## Calculated mean nearest-neighbour distance, work function and surface energy for films that contain nickel

Table of mean nearest-neighbour distance, work function and surface energy for 12 films that contain nickel. The calculations were done in SIESTA with PBE.

| crystal | crystal structure | film | mean nearest-neighbour distance (Å) | work function (eV) | surface energy (J/m²) |
|---|---|---|---|---|---|
| NiS(11-20) | NiAs type | 3.4 Å | 2.25 | 4.94 | 0.22 |
| HfCoNiSi2(100) | I-4m2 | 3.7 Å | 2.28 | 4.18 | 2.25 |
| NiSi(001) | Pnma | 11.1 Å | 2.30 | 4.34 | 2.04 |
| NiSi2(111) | fluorite | 6.3 Å | 2.34 | 4.49 | 1.14 |
| Ni2SiGe(110) | Pmm2 | 6.9 Å | 2.36 | 4.52 | 0.92 |
| AlCoNi(11-20) | P3m1 | 3.9 Å | 2.40 | 3.91 | 2.14 |
| NiIrGe2(100) | Pmn2_1 | 7.3 Å | 2.42 | 4.49 | 1.68 |
| NiCu(110) | P4/mmm | 7.0 Å | 2.46 | 4.62 | 2.15 |
| AlNi(110) | CsCl type | 10.2 Å | 2.47 | 4.58 | 1.76 |
| NiCu3(111) | Cu3Au type | 6.1 Å | 2.52 | 4.79 | 1.85 |
| SrNi2Ge2(100) | I4/mmm | 12.4 Å | 2.52 | 3.53 | 1.18 |
| MgTiNi2Bi2(11-20) | R3m | 6.4 Å | 2.54 | 3.91 | 1.10 |

There is no obvious pattern linking work function to surface energy among these crystals. The surface energy runs from 0.22 J/m² for NiS(11-20) up to 2.25 J/m² for HfCoNiSi2(100).